The maximum atomic spin moment and maximum gap near the Fermi level of 20 point defects in crystals that contain oxygen were calculated with BLYP, using SIESTA, and are collected in the table. Geometries were taken from a prior relaxation with PBEsol.

| crystal | crystal structure | defect | max. spin moment of an atom (μB) | max. gap near the Fermi level (eV) |
|---|---|---|---|---|
| MnCr2O4 | I4_1md | O vacancy (site 2 of 2), cell of 27 atoms | 4.4 | 0.894 |
| ZrTiMn2O6 | R3 | O interstitial, cell of 41 atoms | 4.4 | 0.264 |
| AlFeO3 | R32 | Mn-doped, cell of 40 atoms | 3.7 | 0.591 |
| BaMnO3 | P6_3/mmc | Ba vacancy (site 2 of 2), cell of 39 atoms | 2.6 | 0.272 |
| HfTiNi2O6 | R3 | Au-doped, cell of 40 atoms | 1.5 | 0.361 |
| GeNi2O4 | spinel | Ga-doped, cell of 28 atoms | 1.5 | 0.513 |
| Y2O3 | C2/m | Ta-doped, cell of 45 atoms | 1.0 | 3.643 |
| Ba3ZrSn2O9 | P4/mmm | N-doped, cell of 30 atoms | 0.8 | 0.205 |
| SnSiO4 | P2_1 | N-doped, cell of 24 atoms | 0.8 | 1.182 |
| HfSiO4 | I4_1/amd | Nb-doped, cell of 36 atoms | 0.7 | 3.253 |
| GaCuW2O8 | P2 | F-doped, cell of 24 atoms | 0.5 | 0.485 |
| NaRhO2 | R-3m | Pt-doped, +0.75% biaxial strain in the (0001) plane, cell of 28 atoms | 0.5 | 1.086 |
| AlPO4 | I-4 | Sn-doped, cell of 30 atoms | 0.4 | 3.262 |
| AlGaO3 | R3c | Pb-doped, cell of 40 atoms | 0.2 | 1.966 |
| Li2ZrWO6 | R3 | V-doped, cell of 40 atoms | 0.2 | 2.641 |
| LiAlO2 | P4_12_12 | Al interstitial, cell of 33 atoms | 0.2 | 1.849 |
| TaNbO5 | Pmc2_1 | Hf-doped, cell of 28 atoms | 0.2 | 2.566 |
| Mg2SiO4 | spinel | Al-doped, cell of 28 atoms | 0.1 | 5.010 |
| ZrO2 | P4_2/nmc | Ga-doped, cell of 24 atoms | 0.1 | 3.981 |
| Zr3GeO8 | I-42m | In-doped, cell of 24 atoms | 0.1 | 3.784 |

A larger maximum gap near the Fermi level generally goes with a smaller maximum atomic spin moment in this set. Comparing the O vacancy in MnCr2O4 with N-doped Ba3ZrSn2O9 gives a counterexample. The maximum gap near the Fermi level of the O vacancy in MnCr2O4 (0.894 eV) exceeds that of N-doped Ba3ZrSn2O9 (0.205 eV), while the maximum atomic spin moment of the O vacancy in MnCr2O4 (4.4 μB) is larger than that of N-doped Ba3ZrSn2O9 (0.8 μB). Separating the 3 crystals that contain manganese from the others gives mean maximum gap near the Fermi level values of 0.477 eV and 2.140 eV, respectively.